# Films that contain oxygen: electron affinity and band gap from calculation

All values of electron affinity and band gap in this table come from PBEsol calculations performed with VASP on 20 films that contain oxygen.

```
crystal           crystal structure                     film  electron affinity (eV)  band gap (eV)
Zn3CdO4(100)                      –  11 Å, Cd at the surface                   4.935            0.7
HfGeO4(101)                  I4_1/a                   13.2 Å                   2.843            3.4
MgSnO2(010)                  P2_1/m                    7.1 Å                   2.907            1.7
LaMg2TaO6(11-20)                R-3                    5.6 Å                   2.517            3.5
LaInO3(100)                    Pnma                    8.9 Å                   3.572            2.1
BaPbO3(100)                  I4/mcm                    9.0 Å                   5.546            0.4
GaCuO2(11-20)              P6_3/mmc                    4.5 Å                   4.146            0.7
HfO2(101)                  P4_2/nmc                   11.7 Å                   2.658            4.2
Ag2O(111)                     Pn-3m                    8.2 Å                   4.585            0.6
GdGa2InO6(100)                    –  13 Å, Gd at the surface                   4.258            1.7
Na2SO4(010)                    Fddd                   12.2 Å                   1.983            4.4
LaNbO4(101)                  I4_1/a                    9.7 Å                   1.355            4.0
TaVO5(010)                   P2_1/m                    5.6 Å                   4.865            2.1
HfTiO4(100)                      C2                    4.9 Å                   4.178            3.8
ZrO2(110)                  I4_1/amd                    5.6 Å                   2.754            3.9
HfSnO4(010)                    Cmmm                    6.8 Å                   4.926            2.7
In2Ag3BiO6(010)                C2/m                    5.1 Å                   3.776            1.1
GeSnO4(010)                  P2_1/c                    9.3 Å                   6.370            1.7
LaYO3(010)                        –   8 Å, La at the surface                   1.330            3.0
TiO2(001)                  I4_1/amd                    9.6 Å                   4.803            1.4
```

Moving to entries with a larger electron affinity, one usually finds that the band gap is smaller. This does not hold for HfSnO4(010) compared with In2Ag3BiO6(010). With a larger electron affinity, 4.926 eV versus 3.776 eV, HfSnO4(010) nonetheless has a larger band gap, 2.7 eV versus 1.1 eV.

Despite nearly equal electron affinity (4.146 eV for GaCuO2(11-20), 4.178 eV for HfTiO4(100)), these two crystals differ clearly in band gap (0.7 eV and 3.8 eV). Of all entries, LaYO3(010) has the smallest electron affinity at 1.330 eV, whereas GeSnO4(010) reaches 6.370 eV, the largest electron affinity listed. Splitting the table into the 4 crystals that contain lanthanum and the rest gives mean values of electron affinity of 2.194 eV and 4.096 eV, respectively.